## A comparison of point defects in crystals that contain aluminium by distance to the site's neighbours, maximum atomic spin moment, change in volume per atom and gap between filled and empty levels

In the table I have put together the distance to the site's neighbours, maximum atomic spin moment, change in volume per atom and gap between filled and empty levels of 6 point defects in crystals that contain aluminium. I calculated every value myself in VASP at the LDA level.

```json
[
  {"crystal": "ZnAlInS4", "crystal structure": "I-4", "defect": "Ge-doped, cell of 35 atoms", "mean distance to neighbours (Å)": 2.40, "max. spin moment of an atom (μB)": 0.17, "change in volume (%)": -0.6, "gap between filled and empty levels (eV)": 0.000},
  {"crystal": "CsAlO2", "crystal structure": "Fd-3m", "defect": "Zn-doped, cell of 32 atoms", "mean distance to neighbours (Å)": 1.90, "max. spin moment of an atom (μB)": 0.14, "change in volume (%)": 0.3, "gap between filled and empty levels (eV)": 0.000},
  {"crystal": "Al2O3", "crystal structure": "R-3c", "defect": "Zn-doped, cell of 40 atoms", "mean distance to neighbours (Å)": 2.02, "max. spin moment of an atom (μB)": 0.13, "change in volume (%)": 1.2, "gap between filled and empty levels (eV)": 0.000},
  {"crystal": "Al2CdTe4", "crystal structure": "I-4", "defect": "Sb-doped, cell of 35 atoms", "mean distance to neighbours (Å)": 2.98, "max. spin moment of an atom (μB)": 0.17, "change in volume (%)": 1.9, "gap between filled and empty levels (eV)": 0.037},
  {"crystal": "LuAlO3", "crystal structure": "R32", "defect": "16.7% P", "mean distance to neighbours (Å)": 2.72, "max. spin moment of an atom (μB)": 0.32, "change in volume (%)": 19.3, "gap between filled and empty levels (eV)": 0.080},
  {"crystal": "LiAlC2O6", "crystal structure": "R-3", "defect": "P-doped, cell of 40 atoms", "mean distance to neighbours (Å)": 1.72, "max. spin moment of an atom (μB)": 0.36, "change in volume (%)": 10.1, "gap between filled and empty levels (eV)": 0.669}
]
```

When I compared the gap between filled and empty levels with the maximum atomic spin moment, a larger gap between filled and empty levels was most of the time linked to a larger maximum atomic spin moment.